For 9 crystals of space group P4/mmm that contain tungsten, we calculated the maximum zone-centre phonon frequency without LO shift, Drude plasma energy and product of resistivity and mean free path with PBEsol, using VASP 6.6.1. The results are collected in the following table. The mean atomic mass is taken from the formula of each crystal rather than from the calculations.

```
crystal	max. phonon at Γ, no LO shift (cm⁻¹)	Drude plasma energy (eV)	resistivity × mean free path (×10⁻¹⁶ Ω m²)	mean atomic mass (u)
WMoSi4	442.1	2.6	49.88	65.4
NbWSi4	407.6	3.7	21.93	64.8
Ta3Ru2W	203.4	3.9	12.97	154.8
Ti2AlW	315.8	4.2	12.11	76.6
AlRh2W	346.1	5.3	13.83	104.2
AlIr2W	369.0	5.8	13.62	148.8
TiIr2W	267.7	6.5	7.28	154.0
CuW	246.0	7.3	6.01	123.7
Nb3W	241.3	8.3	5.08	115.6
```

Of all crystals here, Ta3Ru2W comes out with the lowest maximum zone-centre phonon frequency without LO shift, 203.4 cm⁻¹. At the other end is WMoSi4, with 442.1 cm⁻¹. On the whole, a higher maximum zone-centre phonon frequency without LO shift tends to come with a larger product of resistivity and mean free path. TiIr2W and Ta3Ru2W go against this tendency. With a maximum zone-centre phonon frequency without LO shift of 267.7 cm⁻¹, TiIr2W is above Ta3Ru2W (203.4 cm⁻¹), while the product of resistivity and mean free path of TiIr2W, 7.28 ×10⁻¹⁶ Ω m², is smaller than that of Ta3Ru2W, 12.97 ×10⁻¹⁶ Ω m².